Calculated lattice parameter a, minimum optical phonon frequency and transverse speed of sound for crystals with the antifluorite structure

The table holds calculated lattice parameter a, minimum optical phonon frequency and transverse speed of sound. It covers 16 crystals with the antifluorite structure. The calculations used PBEsol in VASP.

```
crystal	a (Å)	min. optical phonon at Γ (cm⁻¹)	transverse speed of sound (km/s)
Co2P	5.0959	309	4.0
Al2Ru	5.8131	264	2.9
Li2Te	6.4472	261	2.3
Al2Pt	5.8960	239	2.3
Na2O	5.5290	238	3.6
Zn2C	5.1380	206	3.5
Na2S	6.5060	186	3.1
Na2Se	6.7615	158	2.4
K2O	6.3469	156	2.4
In2Ni	6.1301	141	2.2
Na2Te	7.2372	139	2.0
In2Pd	6.3575	131	1.8
Ca2Pb	7.5297	128	2.1
In2Si	6.6556	107	0.9
Ag2Sn	6.4085	94	0.6
Rb2Te	8.4383	72	1.3
```

As a rule, the transverse speed of sound is higher where the minimum optical phonon frequency is higher. The rule is not strict. Compare Li2Te and Na2S. The minimum optical phonon frequency of Li2Te is higher: 261 cm⁻¹ against 186 cm⁻¹. But its transverse speed of sound is lower: 2.3 km/s against 3.1 km/s. Of all entries, Co2P has the highest transverse speed of sound: 4.0 km/s. At the other end is Ag2Sn, with 0.6 km/s.